**Band gap and effective electron mass of crystals of three elements**

We calculated the band gap and effective electron mass of 8 crystals of three elements. The method was PBEsol. The program was CP2K 2026.2. The results are collected in the table below. The mean atomic mass is not a calculated result. It follows directly from the chemical formula.

```
crystal      structure  band gap (eV)  mean atomic mass (u)  electron mass (mₑ)
ZrSn2N4             Pm           0.83                 54.95                0.25
NbFeAs    half-Heusler           0.53                 74.56                0.28
RbLiS           P4/nmm           2.78                 41.49                0.30
KLi2Sb         Heusler           1.28                 43.68                0.42
HfGeO3            Amm2           2.42                 59.82                0.50
ZrHfO4            Pmma           3.96                 55.62                0.65
KNbO3              R3m           2.12                 36.00                0.67
Ti3SnSe8           P-4           0.76                 74.51                0.70
```

- Let us start with the effective electron mass. Ti3SnSe8 has the largest effective electron mass in the table, at 0.70 mₑ. ZrSn2N4 has the smallest, at 0.25 mₑ.
- The effective electron mass and the band gap do not follow each other in any clear way. Knowing one does not tell you the other in this table.
- Some crystals contain oxygen. There are 3 of them. On average, their effective electron mass is 0.61 mₑ. For the others, the average is 0.39 mₑ.